Calculations with MACE-MPA-0 in MACE 0.3.16 gave the lattice parameter a, density and formation energy of 6 crystals of space group P-6 that contain chlorine, which are collected in the table. Unlike the other columns, the mean atomic mass was not calculated but derived from the formula.

<table>
<tr><th>crystal</th><th>mean atomic mass (u)</th><th>a (Å)</th><th>density (g/cm³)</th><th>formation energy (eV/atom)</th></tr>
<tr><td>La3YCl12</td><td>58</td><td>7.58</td><td>3.622</td><td>-2.51</td></tr>
<tr><td>LaCeCl6</td><td>61</td><td>7.62</td><td>3.776</td><td>-2.48</td></tr>
<tr><td>LaYCl6</td><td>55</td><td>7.56</td><td>3.512</td><td>-2.46</td></tr>
<tr><td>LaY3Cl12</td><td>52</td><td>7.65</td><td>3.356</td><td>-2.42</td></tr>
<tr><td>La2Br3Cl3</td><td>78</td><td>7.87</td><td>4.389</td><td>-2.39</td></tr>
<tr><td>LaYBr3Cl3</td><td>72</td><td>7.89</td><td>4.222</td><td>-2.28</td></tr>
</table>

The data show that a larger lattice parameter a is usually found alongside a higher formation energy. An exception is found in LaYCl6 and La3YCl12: the formation energy of LaYCl6 is higher (-2.46 eV/atom against -2.51 eV/atom), but its lattice parameter a of 7.56 Å is smaller than the 7.58 Å of La3YCl12. Of all entries, LaYBr3Cl3 has the largest lattice parameter a (7.89 Å) and LaYCl6 the smallest (7.56 Å).